C/a ratio and bulk modulus in crystals of two elements

I calculated the c/a ratio and bulk modulus of 10 crystals of two elements with r2SCAN in the unnamed code, and the table below lists the results.

```
crystal             c/a  bulk modulus (GPa)
VO2 (rutile)      0.623                 242
RuO2 (rutile)     0.694                 280
FeGe2 (I4/mcm)    0.829                  89
TaN (P-6m2)       0.983                 360
SiO2 (P4_12_12)   1.389                  14
InN (wurtzite)    1.613                 140
Mo2N (I4_1/amd)   1.863                 315
TiAl3 (I4/mmm)    2.239                 116
Ga2O3 (corundum)  2.697                 234
NbP (I4_1md)      3.428                 194
```

As far as I can tell, the bulk modulus and the c/a ratio vary independently in this table. The c/a ratio ranges from 0.623 for VO2 to 3.428 for NbP.